For 8 crystals of space group Pmm2, we collect here the density and mean nearest-neighbour distance as calculated with PBEsol using VASP 6.6.1.

\begin{tabular}{lrr}
\hline
crystal & density (g/cm³) & mean nearest-neighbour distance (Å) \\
\hline
Ag7Au & 11.84 & 2.8460 \\
PdPt3Mo2 & 16.55 & 2.7113 \\
GaInBiAs & 6.52 & 2.6122 \\
TiAlCu6 & 7.75 & 2.5225 \\
SiGeSn & 4.79 & 2.5050 \\
Ti3TaSi8 & 5.40 & 2.4964 \\
Ga2In2As3P & 5.26 & 2.4709 \\
Al3InSbP3 & 3.60 & 2.4440 \\
\hline
\end{tabular}

Of all entries, PdPt3Mo2 shows the highest density, 16.55 g/cm³, and Al3InSbP3 the lowest, 3.60 g/cm³. Looking down the table, the crystals with a higher density mostly show a larger mean nearest-neighbour distance as well. Not every crystal follows this pattern. Compare PdPt3Mo2 and Ag7Au, whose density values are 16.55 g/cm³ and 11.84 g/cm³, respectively. Although the density of PdPt3Mo2 is higher, its mean nearest-neighbour distance (2.7113 Å) is smaller than that of Ag7Au (2.8460 Å).